The following table brings together 11 crystals of space group Fmmm that contain silicon, with volume per atom and density for each, as calculated with PBE in the program CP2K.

```json
[
  {"crystal": "SiGeO4", "volume per atom (Å³)": 19.758, "density (g/cm³)": 2.3},
  {"crystal": "Hf3TiSi2Ge2", "volume per atom (Å³)": 17.783, "density (g/cm³)": 9.2},
  {"crystal": "CaPd2Si2", "volume per atom (Å³)": 17.749, "density (g/cm³)": 5.8},
  {"crystal": "LaNi2Si2", "volume per atom (Å³)": 16.556, "density (g/cm³)": 6.3},
  {"crystal": "HfTi3Si2Ge2", "volume per atom (Å³)": 16.285, "density (g/cm³)": 6.7},
  {"crystal": "W2Si3", "volume per atom (Å³)": 14.634, "density (g/cm³)": 10.3},
  {"crystal": "Ta2VSi6", "volume per atom (Å³)": 14.208, "density (g/cm³)": 7.5},
  {"crystal": "Ti2VSi6", "volume per atom (Å³)": 13.884, "density (g/cm³)": 4.2},
  {"crystal": "W3Mo2Si10", "volume per atom (Å³)": 13.629, "density (g/cm³)": 8.3},
  {"crystal": "VW2Si6", "volume per atom (Å³)": 13.419, "density (g/cm³)": 8.1},
  {"crystal": "VMo2Si6", "volume per atom (Å³)": 13.358, "density (g/cm³)": 5.7}
]
```

The volume per atom spans a range from 13.358 Å³ for VMo2Si6 up to 19.758 Å³ for SiGeO4. No consistent relation between the volume per atom and the density emerges from these values.

The mean atomic mass divided by the volume per atom gives the density. Expressed in u and Å³, that ratio becomes a value in g/cm³ once it is multiplied by 1.6605. Ti2VSi6 and W3Mo2Si10 are almost identical in volume per atom, at 13.884 Å³ and 13.629 Å³, yet their density differs clearly: 4.2 g/cm³ against 8.3 g/cm³. Volumes calculated with PBE tend to come out a little larger than measured, which makes the densities slightly too low.